**Crystals that contain hafnium: density, mean nearest-neighbour distance and formation energy**

For 9 crystals that contain hafnium we compute the density, mean nearest-neighbour distance and formation energy with BEEF-vdW, using VASP, and collect the results in the table below. We derive the mean atomic mass from the formula alone, not from the calculations.

```
crystal,structure,density (g/cm³),mean atomic mass (u),mean nearest-neighbour distance (Å),formation energy (eV/atom)
Zr3HfO8,P1,6.7,48,2.09,-3.51
HfTiO,P2/m,9.6,81,2.23,-1.74
Hf2O,CdI2 type,13.3,124,2.32,-1.72
MgHf3N4,Pm-3m,11.2,77,2.25,-1.61
Zr3HfCN3,Pm-3m,8.6,63,2.31,-1.53
Zr2HfW3N6,P3,11.7,83,2.11,-0.93
HfRuSi,Pnma,10.7,103,2.56,-0.89
HfMo3N4,I4/mmm,10.2,65,2.18,-0.42
Zr2Hf2C,P4/mmm,9.5,110,2.47,-0.28
```

HfRuSi shows the largest mean nearest-neighbour distance in the table (2.56 Å), while Zr3HfO8 shows the smallest (2.09 Å). The table shows a general tendency for the mean nearest-neighbour distance to rise as the mean atomic mass rises. One exception concerns Zr2HfW3N6 and Zr3HfCN3: Zr2HfW3N6 has the higher mean atomic mass, 83 u compared with 63 u, but its mean nearest-neighbour distance, 2.11 Å, is smaller than the 2.31 Å of Zr3HfCN3.